### Debye temperature, elastic constant C12, band gap and longitudinal speed of sound of crystals with the rock-salt structure that contain nitrogen

The following table collects calculated values of the Debye temperature, elastic constant C12, band gap and longitudinal speed of sound for 6 crystals with the rock-salt structure that contain nitrogen. Each value was obtained with r2SCAN, as implemented in VASP.

| crystal | elastic Debye temperature (K) | C12 (GPa) | band gap (eV) | longitudinal speed of sound (km/s) |
|---|---|---|---|---|
| YN | 631 | 87 | 0.597 | 7.7 |
| ThN | 357 | 109 | 0.000 | 5.1 |
| ScN | 912 | 110 | 0.337 | 10.1 |
| PaN | 367 | 131 | 0.000 | 5.2 |
| VN | 858 | 178 | 0.000 | 9.6 |
| AlN | 1244 | 179 | 5.560 | 12.1 |

The band gap and the Debye temperature tend to increase together. The tendency does not hold for YN and ScN: YN has the larger band gap, 0.597 eV against 0.337 eV, but a lower Debye temperature, 631 K against 912 K.